Below are 18 crystals that contain manganese with their density and minimum optical phonon frequency, all calculated with MEAM using LAMMPS 22 Jul 2025.

```
crystal             density (g/cm³)  min. optical phonon at Γ (cm⁻¹)
MnCo4Ni3 (P-4m2)               8.70                            146.6
MnCoNi6 (R-3m)                 8.65                             86.6
MnFe2Co4Ni5 (Pmm2)             8.57                             97.5
MnFeCo6 (Fm-3m)                8.57                            121.4
MnCo3 (P-6m2)                  8.54                             96.1
MnFeCoNi5 (Pmm2)               8.53                            140.6
Mn2FeNi9 (Cmmm)                8.51                            110.1
MnCoNi2 (Pmmm)                 8.48                            135.2
Mn3Co3Ni4 (P4mm)               8.41                             55.5
MnFe2Ni5 (Cmmm)                8.37                             99.7
Mn3Ni5 (Im-3m)                 8.28                            -87.0
MnFeCoNi (P2/m)                8.25                            115.1
MnFe2Co3 (Cmmm)                8.22                             72.6
MnFe2Co2 (C2/m)                8.19                            178.9
Mn3Fe9Co4 (Pmmm)               7.99                             81.4
MnFe5Co (Cm)                   7.96                            134.6
MnFe2Ni (Pmmm)                 7.91                             37.4
MnFe6 (C2/m)                   7.83                            155.3
```

The density ranges from 7.83 g/cm³ for MnFe6 to 8.70 g/cm³ for MnCo4Ni3. In this table, density and minimum optical phonon frequency show no clear relation. The mean density is 8.24 g/cm³ among the 12 crystals that contain iron and 8.51 g/cm³ among the rest. Compare Mn3Ni5 (density 8.28 g/cm³, minimum optical phonon frequency -87.0 cm⁻¹) with MnFeCoNi (density 8.25 g/cm³, minimum optical phonon frequency 115.1 cm⁻¹): close in density, clearly apart in minimum optical phonon frequency.

In the table, a negative frequency stands for an imaginary one. An imaginary frequency means that the structure is not stable in this form. Calculations of this kind do not show whether all of these crystals can be made, and some exist only on paper.